# Computed distance to the site's neighbours and density of states near the Fermi level for point defects in crystals that contain nitrogen

Each row of the table is one of 9 point defects in crystals that contain nitrogen. The columns give the distance to the site's neighbours and density of states near the Fermi level. These are results of PBEsol calculations in VASP.

| crystal | crystal structure | defect | mean distance to neighbours (Å) | DOS within 0.4 eV of the Fermi level (states/eV per atom) |
|---|---|---|---|---|
| TaNbN | P31m | As-doped, cell of 27 atoms | 2.381 | 0.433 |
| TaNbCN | P3m1 | 11.1% Zr | 2.260 | 0.383 |
| Zr6CN5 | P-3m1 | 20% S | 2.646 | 0.350 |
| Hf3TiN4 | Pm-3m | Zr-doped, cell of 32 atoms | 2.280 | 0.333 |
| TaMoN2 | P3m1 | W-doped, cell of 32 atoms | 2.190 | 0.313 |
| Hf4CN3 | Cmmm | Ta-doped, cell of 32 atoms | 2.244 | 0.257 |
| TiMoN2 | P-6 | 11.1% Hf | 2.142 | 0.193 |
| AlGaPN | Pmm2 | 12.5% Ge | 1.982 | 0.066 |
| AlGa2PN2 | P3m1 | Zn-doped, cell of 36 atoms | 2.130 | 0.062 |

The density of states near the Fermi level and the distance to the site's neighbours tend to rise together. There may be exceptions. An exception is As-doped TaNbN. Its density of states near the Fermi level of 0.433 states/eV per atom is higher than the 0.350 states/eV per atom of Zr6CN5 with 20% S. Its distance to the site's neighbours of 2.381 Å is smaller than the 2.646 Å of Zr6CN5 with 20% S. 3 crystals in the table contain carbon. Their mean distance to the site's neighbours is 2.383 Å. The mean for the others is 2.184 Å. No crystal in the table has a distance to the site's neighbours above that of Zr6CN5 with 20% S, which is 2.646 Å. No crystal has one below that of AlGaPN with 12.5% Ge, which is 1.982 Å.